## Crystals that contain phosphorus, with calculated density, minimum direct gap and mean nearest-neighbour distance

Calculated data: density, minimum direct gap and mean nearest-neighbour distance of 7 crystals that contain phosphorus. Method: r2SCAN+D4. Program: VASP.

| crystal | structure | density (g/cm³) | minimum direct gap (eV) | mean nearest-neighbour distance (Å) |
|---|---|---|---|---|
| AlGa2P3 | P3m1 | 3.57 | 2.4 | 2.353 |
| Ag5PS4Cl2 | Amm2 | 5.05 | 2.1 | 2.330 |
| AlInP2 | P-4m2 | 3.73 | 2.1 | 2.417 |
| GaAlP2 | P3m1 | 3.26 | 2.1 | 2.355 |
| AlInAsP | Pmm2 | 4.30 | 1.6 | 2.447 |
| Ga2InP3 | P6_3mc | 4.41 | 1.3 | 2.383 |
| AlB2AsP2 | I-4m2 | 3.43 | 0.9 | 2.083 |

Sorting by density does not put the minimum direct gap in any clear order. The minimum direct gap of AlGa2P3 is 2.4 eV, the largest here. The minimum direct gap of AlB2AsP2 is 0.9 eV, the smallest here.

Makeability is not shown here. Some entries are crystals that exist only on paper.